Calculated distance to the site's neighbours and change in volume per atom for point defects in crystals that contain tellurium

Below are the distance to the site's neighbours and change in volume per atom of 11 point defects in crystals that contain tellurium. All values were calculated with PBE using Quantum ESPRESSO 7.5.

```
crystal	crystal structure	defect	mean distance to neighbours (Å)	change in volume (%)
Sn2TeSe	R-3m	25% I	3.4463	2.68
PbTe	rock salt	Bi-doped, cell of 32 atoms	3.2360	-0.18
SnPbTeS	R3m	Bi-doped, cell of 28 atoms	3.1947	-0.19
CdPbTe2	R-3m	25% Bi	3.1696	2.43
Pb8Te7Se	C2/m	6.25% Sb	3.1508	-0.59
CdHgTeSe	Pmm2	12.5% Cl	3.1064	0.99
Cd4Te3Se	P3m1	16.7% Sb	2.8717	-0.50
Cd2HgTe2S	P3m1	Bi-doped, cell of 24 atoms	2.8650	0.22
Cd3TeSeS	Cm	Sb-doped, cell of 24 atoms	2.7914	-0.40
HgCdTe2	R3m	Li-doped, cell of 28 atoms	2.7522	-1.92
Cd2TeSe	P3m1	S-doped, cell of 36 atoms	2.6318	-0.64
```

Distance to the site's neighbours ranges from 2.6318 Å for S-doped Cd2TeSe to 3.4463 Å for Sn2TeSe with 25% I. In most cases, the crystals whose change in volume per atom is larger also have a larger distance to the site's neighbours. CdHgTeSe with 12.5% Cl and Bi-doped SnPbTeS go against this tendency. The change in volume per atom of CdHgTeSe with 12.5% Cl is larger (0.99 % against -0.19 %), but its distance to the site's neighbours is smaller (3.1064 Å against 3.1947 Å). Similarly, the change in volume per atom of Bi-doped Cd2HgTe2S (0.22 %) is larger than that of Pb8Te7Se with 6.25% Sb (-0.59 %), and yet the distance to the site's neighbours of Bi-doped Cd2HgTe2S, 2.8650 Å, is smaller than the 3.1508 Å of Pb8Te7Se with 6.25% Sb.